This table gathers density and minimum optical phonon frequency for 10 crystals that contain silicon. All of them came from SevenNet-0 calculations run in SevenNet.

```
crystal,density (g/cm³),min. optical phonon at Γ (cm⁻¹)
SrTiRu6Si4 (P6/mmm),7.367,-121.5
Si4GeSn2 (R3m),4.106,19.6
SiGe7 (P3m1),4.797,40.7
NiRuSiGe (P2_1/m),7.852,83.4
Si5GeSn2 (P-42m),3.928,88.6
NbMoSi4 (P4/mmm),5.823,90.6
ZnIn4SiN6 (Cm),6.224,92.8
TaSi2 (Fddd),8.861,94.6
TiNi2MoSi2 (Pmc2_1),6.762,96.5
SiGe2SnO8 (Cmmm),5.822,154.1
```

Across these crystals, the minimum optical phonon frequency and the density appeared to vary independently. At one end of the range was TaSi2, with a density of 8.861 g/cm³. At the other was Si5GeSn2, with 3.928 g/cm³. The mean density was 4.619 g/cm³ for the 3 crystals that contain tin and 6.812 g/cm³ for the remainder. Similar minimum optical phonon frequencies did not mean similar densities: ZnIn4SiN6 and TaSi2 had 92.8 cm⁻¹ and 94.6 cm⁻¹, but 6.224 g/cm³ and 8.861 g/cm³. The phonon table followed the usual practice of writing imaginary frequencies as negative numbers. Wherever one appeared, it indicated that the structure was not stable in this form.